Single layers that contain selenium compared by maximum atomic spin moment and density of states near the Fermi level

The following 6 single layers that contain selenium were calculated with rVV10, using the unnamed code. For each crystal the table shows the maximum atomic spin moment and density of states near the Fermi level.

```
crystal     max. spin moment of an atom (μB)  DOS within 0.2 eV of the Fermi level (states/eV per atom)
MnPSe3                                   4.3                                                      0.247
Mn2SbPSe6                                3.7                                                      0.341
VCrP2Se8                                 2.7                                                      0.393
ZrHfV2Se8                                1.2                                                      0.481
Fe2P2Se3S3                               3.3                                                      0.621
CrSe2                                    2.4                                                      0.807
```

Of all the crystals listed, CrSe2 has the highest density of states near the Fermi level, at 0.807 states/eV per atom. The lowest value belongs to MnPSe3, at 0.247 states/eV per atom. Crystals with a larger maximum atomic spin moment mostly have a lower density of states near the Fermi level, though this is a tendency and not a strict rule. The trend does not hold for Fe2P2Se3S3 and VCrP2Se8. The maximum atomic spin moment is 3.3 μB for Fe2P2Se3S3 and 2.7 μB for VCrP2Se8, while the density of states near the Fermi level is 0.621 states/eV per atom and 0.393 states/eV per atom respectively, so the density of states near the Fermi level of Fe2P2Se3S3 is higher.